## Calculated effective electron mass, density and minimum optical phonon frequency of crystals of space group Pmm2 that contain oxygen

The following table gives calculated effective electron mass, density and minimum optical phonon frequency for 7 crystals of space group Pmm2 that contain oxygen. The calculations used PBEsol as implemented in GPAW.

| crystal | electron mass (mₑ) | density (g/cm³) | min. optical phonon at Γ (cm⁻¹) |
|---|---|---|---|
| NaYSO | 0.44 | 2.974 | 102 |
| RbYSO | 0.44 | 3.347 | 43 |
| RbYSeO | 0.37 | 3.799 | 40 |
| YAgSO | 0.58 | 5.695 | 80 |
| ZrHfSeO3 | 0.45 | 7.078 | 51 |
| Ba2ScTaO6 | 0.47 | 7.139 | -39 |
| BaHf2PbO6 | 0.95 | 9.211 | 35 |

Among the crystals listed, BaHf2PbO6 has the largest effective electron mass, at 0.95 mₑ, and RbYSeO the smallest effective electron mass, at 0.37 mₑ. Crystals with a larger effective electron mass generally have a higher density as well. One departure from the trend concerns NaYSO and RbYSeO. The effective electron mass is 0.44 mₑ for NaYSO and 0.37 mₑ for RbYSeO, while the density is 2.974 g/cm³ and 3.799 g/cm³ respectively, so the density of NaYSO is lower. Imaginary phonon frequencies are listed as negative values in the table. Their presence shows that the structure is not stable in this form. These calculations do not show whether every crystal listed can actually be made. Some are known only on paper.